For 7 films that contain tellurium, work function and maximum atomic spin moment were computed at the PBEsol level using GPAW 26.7.0 and are summarized in the table.

| crystal | crystal structure | film | work function (eV) | max. spin moment of an atom (μB) |
|---|---|---|---|---|
| Fe3Te4Se2(010) | – | 9 Å, Se at the surface | 4.923 | 1.2 |
| FeTe2(010) | Pnnm | 9.2 Å | 4.765 | 1.4 |
| CrFeTe2(10-10) | P-3m1 | 10.4 Å | 4.605 | 2.9 |
| CrAgTe2(11-20) | P-3m1 | 8.3 Å | 4.813 | 3.0 |
| CrTe(11-20) | NiAs type | 6.1 Å | 4.313 | 3.3 |
| Cr3Te2S(10-10) | – | 10 Å, S at the surface | 4.581 | 3.4 |
| RbMnTe2(100) | I-4m2 | 8.6 Å | 3.997 | 3.8 |

The largest work function is found for Fe3Te4Se2(010), the smallest work function for RbMnTe2(100). In most cases the maximum atomic spin moment is smaller where the work function is larger. Compared with FeTe2(010), CrAgTe2(11-20) has a larger work function (4.813 eV against 4.765 eV), while its maximum atomic spin moment is larger (3.0 μB against 1.4 μB).